### Table of formation energy and density for crystals that contain aluminium

14 crystals that contain aluminium. Columns: formation energy and density. Values calculated with LDA, run in VASP 6.6.1.

```
crystal          structure  formation energy (eV/atom)  density (g/cm³)
Lu2MnAlO6           P4/mmm                     -3.1504             9.17
AlCo3           Cu3Au type                     -0.2310             8.15
TaAlO4               P-4m2                     -3.1652             7.89
SrAl2PbO6              R32                     -2.7527             7.15
SrHfAl2O6              R32                     -3.4719             7.00
AlIn6Sb7             I-4m2                     -0.0828             5.64
AlIn6As7             I-4m2                     -0.2341             5.51
Al5InN6              P-3m1                     -1.2900             5.24
AlGa3SbAs3            Pmm2                     -0.2608             5.12
Al2In2Sb3P             R3m                     -0.1237             4.90
GaAlN2              Pmn2_1                     -1.2726             4.85
Sc8Al4Cu3Ag          Pm-3m                     -0.3474             4.47
LaAlO3               P-6m2                     -3.0665             4.44
ScAl6Ga3In2P12          P1                     -0.4858             3.33
```

Formation energy versus density: no discernible pattern. Averaged over the 3 crystals that contain gallium, the density is 4.43 g/cm³. Over the rest it is 6.32 g/cm³. Range of density: from 3.33 g/cm³ for ScAl6Ga3In2P12 to 9.17 g/cm³ for Lu2MnAlO6.